## The calculated elastic constant C11 and Poisson's ratio of a set of crystals that contain nickel

The table brings together 14 crystals that contain nickel and their elastic constant C11 and Poisson's ratio, every figure the result of a calculation with PET-OMat-S, run in UPET.

```
crystal             C11 (GPa)  Poisson's ratio
Ni8W (I4/mmm)          367.63           0.3106
CoNi2Cu (P-6m2)        304.30           0.3062
Fe2Co3Ni3 (P-4m2)      235.64           0.2867
FeNiGe2 (P6/mmm)       233.66           0.2805
Zr4Ni7Ge6 (Im-3m)      225.02           0.3258
Ni4CuAgSn2 (R-3m)      224.51           0.4196
NbAlNiCu (P4mm)        215.96           0.3144
Fe9Co5Ni2 (P4/mmm)     202.14           0.3386
Al2NiPt (Heusler)      188.09           0.3853
NiS (NiAs type)        163.10           0.4352
MnNi4Ge3 (Im-3m)       160.14           0.3955
GaNi4Ge3 (Im-3m)       144.65           0.4569
NiAu4 (Im-3m)          125.67           0.3863
NiHg2 (P4/mmm)         115.99           0.3178
```

As a loose trend, the elastic constant C11 is lower in those crystals whose Poisson's ratio is higher. The trend is not without exceptions. The Poisson's ratio of Ni4CuAgSn2 is higher than that of NiHg2, 0.4196 compared with 0.3178, but the elastic constant C11 of Ni4CuAgSn2 is higher: 224.51 GPa against 115.99 GPa. A similar Poisson's ratio need not mean a similar elastic constant C11. Ni8W and NbAlNiCu are all but level on Poisson's ratio, at 0.3106 and 0.3144, but their elastic constant C11 comes to 367.63 GPa and 215.96 GPa respectively. The elastic constant C11 spans the range from 115.99 GPa for NiHg2 to 367.63 GPa for Ni8W.